Crystals that contain oxygen compared by effective electron mass, density and mean nearest-neighbour distance

Calculations with LDA+U, run in the unnamed plane-wave code, supplied the effective electron mass, density and mean nearest-neighbour distance of the 14 crystals that contain oxygen collected in the table below. The mean atomic mass listed in the table is not a result of the calculations. It follows directly from the chemical formula.

```
crystal             electron mass (mₑ)  mean atomic mass (u)  density (g/cm³)  mean nearest-neighbour distance (Å)
LiYO2 (P6_3/mmc)                 0.504                    32             3.69                                 1.88
TaVAl2O8 (I-4)                   2.670                    34             6.25                                 1.78
ScTaVAlO8 (I-4)                  1.054                    36             6.20                                 1.86
ZrGeO4 (P-4m2)                   0.272                    38             6.16                                 1.94
Sc2InCu3O6 (C2/m)                0.600                    41             5.39                                 1.90
CrWO6 (Pm)                       1.124                    41             4.88                                 1.67
La2MgSiO6 (R-3)                  0.876                    43             6.66                                 1.94
KLaZr2O6 (Fm-3m)                 2.188                    46             5.55                                 2.21
ScIn2Cu3O6 (C2/m)                0.467                    47             5.99                                 1.91
La2MgHfO6 (R-3)                  2.266                    58             7.66                                 2.10
SrCaHf2O6 (P4/mmm)               0.465                    58             7.24                                 2.19
MgZnSn6O8 (P1)                   0.449                    58             5.89                                 2.07
Ba2TiPbO6 (Amm2)                 0.419                    63             7.47                                 2.11
KLaHf2O6 (Fm-3m)                 2.615                    63             7.83                                 2.20
```

The density and the effective electron mass show no clear connection in this table.